For 11 crystals of space group P4mm that contain tin, we calculated mean nearest-neighbour distance and density with SevenNet-0 as implemented in SevenNet, and the results are collected below. The mean atomic mass column is not a result of the calculations but follows from the formula.

```
crystal     mean atomic mass (u)  mean nearest-neighbour distance (Å)  density (g/cm³)
LaGdAg4Sn4                 120.2                               2.8556            8.072
In5CuAgSn                  108.0                               3.0412            7.578
HfSnPb2O6                   80.8                               2.1642            9.323
BaHfSnPbO6                  73.8                               2.2211            8.457
Sr2SnPbO6                   59.7                               2.2074            6.616
NaSn2BiO6                   56.5                               2.1270            6.706
Ba2TiSnO6                   53.7                               2.1581            6.338
SrCaRuSnO6                  44.3                               2.1069            5.510
KSnO3                       41.2                               2.1857            3.908
NaSnO3                      37.9                               2.1103            4.079
LiSnO3                      34.7                               2.0521            4.206
```

The density runs from 3.908 g/cm³ for KSnO3 up to 9.323 g/cm³ for HfSnPb2O6. If you compare crystals two at a time, the one with the higher density mostly also has the higher mean atomic mass. Look at HfSnPb2O6 and LaGdAg4Sn4 to see that the rule is not strict: HfSnPb2O6 has a higher density (9.323 g/cm³ against 8.072 g/cm³), but a lower mean atomic mass (80.8 u against 120.2 u). Density depends on both mass and volume. For LaGdAg4Sn4 the heavier atoms are outweighed by the larger volume per atom, 24.737 Å³ compared with 14.385 Å³ for HfSnPb2O6, so LaGdAg4Sn4 ends up less dense. Look at LiSnO3 4.206 g/cm³, NaSnO3 4.079 g/cm³, KSnO3 3.908 g/cm³: a single element moves down its group, and the density goes down every time.